We calculated the mean nearest-neighbour distance, surface energy, minimum direct gap and electron affinity of 16 films with (10-10) faces. The method was PBE, and the program was Quantum ESPRESSO. The results fill the table below.

```
crystal         crystal structure    film  mean nearest-neighbour distance (Å)  surface energy (J/m²)  minimum direct gap (eV)  electron affinity (eV)
HgS(10-10)                 P6_3mc   7.4 Å                                2.484                    0.2                     0.49                     5.1
Pb3Te2S(10-10)              P-3m1  11.7 Å                                3.000                    0.3                     0.49                     4.1
TiSiC2(10-10)              P6_3mc  11.2 Å                                1.907                    1.9                     0.56                     4.3
Pb6SeS5(10-10)              P-3m1   7.4 Å                                2.748                    0.3                     1.07                     4.1
MgZnO2(10-10)                R-3m   5.3 Å                                1.928                    1.5                     1.08                     3.8
InP(10-10)               wurtzite   7.3 Å                                2.526                    0.5                     1.17                     4.0
InAs(10-10)              wurtzite   3.8 Å                                2.642                    0.3                     1.35                     3.7
ScAl2N3(10-10)              P-3m1   9.1 Å                                1.974                    1.2                     1.46                     2.8
CdS(10-10)               wurtzite   3.6 Å                                2.478                    0.2                     1.95                     3.8
LaI3(10-10)                P6_3/m   7.9 Å                                3.299                    0.0                     2.39                     3.9
MgTe(10-10)              wurtzite   8.0 Å                                2.740                    0.3                     2.49                     3.3
CsInI2(10-10)               P-3m1  17.9 Å                                3.496                    0.1                     2.57                     2.7
CsTlI2(10-10)               P-3m1  18.0 Å                                3.577                    0.1                     2.94                     2.7
CsCdBr3(10-10)           P6_3/mmc   6.8 Å                                2.982                    0.1                     3.19                     2.6
LaCl3(10-10)               P6_3/m  13.2 Å                                2.936                    0.1                     3.88                     3.9
BN(10-10)                wurtzite  11.1 Å                                1.515                    1.9                     4.66                     2.6
```

There is a clear trend. A larger electron affinity tends to come with a smaller minimum direct gap. A few crystals may break it. LaCl3(10-10) and ScAl2N3(10-10) go against the trend. The electron affinity is 3.9 eV for LaCl3(10-10) and 2.8 eV for ScAl2N3(10-10). But the minimum direct gap is 3.88 eV for LaCl3(10-10) and 1.46 eV for ScAl2N3(10-10), so it is larger for LaCl3(10-10). 3 crystals in the table contain caesium. Their mean electron affinity is 2.7 eV. For the rest, it is 3.8 eV.